**Films with (100) faces: surface energy and mean nearest-neighbour distance**

Here are calculated values for 11 films with (100) faces, covering surface energy and mean nearest-neighbour distance, obtained with Stillinger-Weber using LAMMPS.

```
crystal          crystal structure    film  surface energy (J/m²)  mean nearest-neighbour distance (Å)
Zn4CdS5(100)                 I-4m2   7.8 Å                   1.12                                 2.36
ZnCd2S3(100)                 I-4m2   8.1 Å                   0.99                                 2.43
Zn2CdSeS2(100)                Imm2   7.9 Å                   0.99                                 2.39
Zn5TeSe2S2(100)              I-4m2   8.1 Å                   0.94                                 2.42
Cd5Se2S3(100)                I-4m2   8.4 Å                   0.85                                 2.55
Cd2SeS(100)                 Pmn2_1   8.4 Å                   0.84                                 2.55
Zn5Te4Se(100)                 Imm2   8.5 Å                   0.75                                 2.57
Zn4CdTe4Se(100)               Imm2   8.6 Å                   0.73                                 2.59
Cd2TeSe(100)                Pmn2_1   8.9 Å                   0.66                                 2.67
Cd4HgTe4Se(100)               Imm2   9.1 Å                   0.57                                 2.73
HgTe(100)              zinc blende  11.5 Å                   0.42                                 2.80
```

HgTe(100) has the largest mean nearest-neighbour distance in the table at 2.80 Å, while Zn4CdS5(100) has the smallest at 2.36 Å. On the whole, a larger mean nearest-neighbour distance goes along with a lower surface energy in this set. One pair that goes against the trend is ZnCd2S3(100) and Zn5TeSe2S2(100). The mean nearest-neighbour distance is 2.43 Å for ZnCd2S3(100) and 2.42 Å for Zn5TeSe2S2(100), while the surface energy is 0.99 J/m² and 0.94 J/m², so the surface energy of ZnCd2S3(100) is higher despite its larger mean nearest-neighbour distance.